Gathered in the table are 13 point defects in crystals that contain oxygen, together with their outward shift of the neighbours and maximum shift of a host atom as calculated with SevenNet 0.13.0 using SevenNet-0.

```
crystal	crystal structure	defect	mean outward shift of neighbours (Å)	max. shift of a host atom (Å)
Ti3NbO8	P2/m	O vacancy (site 1 of 4), cell of 23 atoms	0.2	0.292
RbClO3	R3m	Rb vacancy, cell of 34 atoms	0.2	0.324
Na3InP2O8	C2/m	Na vacancy (6-fold site), cell of 41 atoms	0.1	0.266
Li2VZnO4	P-6m2	Li vacancy, cell of 31 atoms	0.1	0.235
SiGe3O8	C2/m	Ge-on-Si antisite, cell of 48 atoms	0.1	0.090
ZrHfO4	P-4m2	O vacancy (next to 2 Hf), cell of 23 atoms	0.0	0.158
Mg2ZnO3	P-3m1	Zn-on-Mg antisite, cell of 24 atoms	0.0	0.032
Mg2CdO3	I4/mmm	O vacancy (next to 1 Cd and 5 Mg), cell of 29 atoms	0.0	0.792
Bi2BrClO2	–	Br-on-Cl antisite, sheet, cell of 24 atoms	0.0	0.007
MgZn3O4	I-42m	Mg-on-Zn antisite (site 1 of 2), +2.4% biaxial strain in the (001) plane, cell of 32 atoms	0.0	0.019
MgZnO2	Cm	O vacancy (site 5 of 8), cell of 31 atoms	-0.1	0.241
Lu2TaNbSi4O16	P-4m2	O vacancy (site 2 of 4), cell of 23 atoms	-0.2	0.280
SiGeO4	P2_1	O vacancy (site 1 of 4), cell of 23 atoms	-0.3	0.693
```

No consistent connection between the maximum shift of a host atom and the outward shift of the neighbours emerges from these data. Of the crystals in the table, the O vacancy in Mg2CdO3 has the largest maximum shift of a host atom, at 0.792 Å, while the Br-on-Cl antisite in Bi2BrClO2 has the smallest, at 0.007 Å.